Density of states near the Fermi level, density, volume per atom and formation energy for crystals that contain copper

Listed: density of states near the Fermi level, density, volume per atom and formation energy of 10 crystals that contain copper. All values were calculated with PBEsol in the unnamed plane-wave code.

```
crystal     structure  DOS within 0.2 eV of the Fermi level (states/eV per atom)  density (g/cm³)  volume per atom (Å³)  formation energy (eV/atom)
NiCu2Ir            Cm                                                      1.083           13.148                  11.9                       0.098
NiCu3Se2S2       Cmm2                                                      0.711            5.322                  18.4                      -0.166
TiCu           P4/nmm                                                      0.602            6.694                  13.8                      -0.152
Al2CoCu       Heusler                                                      0.509            6.091                  12.0                      -0.384
TiCuO2            R3m                                                      0.475            6.028                   9.9                      -1.769
In4Cu          I4/mmm                                                      0.443            7.891                  22.0                       0.058
AlNiCu2       Heusler                                                      0.408            7.603                  11.6                      -0.228
RbLiCuBr4       I-4m2                                                      0.399            3.310                  34.1                      -1.032
CuAu3            Cmmm                                                      0.297           17.189                  15.8                       0.009
MgCuBi         P4/nmm                                                      0.198            7.897                  20.8                      -0.077
```

The density of CuAu3, 17.189 g/cm³, is the highest density in the table. At the other end stands RbLiCuBr4 with 3.310 g/cm³. A tendency is seen for the formation energy to be higher in crystals whose density is higher. An exception is Al2CoCu: its density is higher than that of NiCu3Se2S2 (6.091 g/cm³ against 5.322 g/cm³), yet its formation energy is lower (-0.384 eV/atom against -0.166 eV/atom). Al2CoCu (density 6.091 g/cm³, formation energy -0.384 eV/atom) and TiCuO2 (density 6.028 g/cm³, formation energy -1.769 eV/atom) match in the one property but not in the other.